**Results for crystals that contain germanium: band gaps**

The table lists band gaps for 8 crystals that contain germanium, calculated with PBE in Quantum ESPRESSO. The geometries are those relaxed beforehand with LDA. The formula alone fixes the mean atomic mass, so no calculation enters that column.

```
crystal      structure  mean atomic mass (u)  band gap (eV)
CoNiSiGe          P4mm                    55          0.000
SiGeO4          Pmn2_1                    27          3.276
In2CuGeO6        P-6m2                    46          0.000
Si4Ge2SnC3         R3m                    41          0.000
Ta4Ge3C          P-43m                   119          0.000
Hg2GeSe4           I-4                   113          0.378
Zn4Si3GeSb8        P-4                    87          0.243
GeSe2             Fdd2                    77          1.446
```

In this set, band gaps do not follow mean atomic masses in any clear way.

PBE usually underestimates band gaps compared with measurement.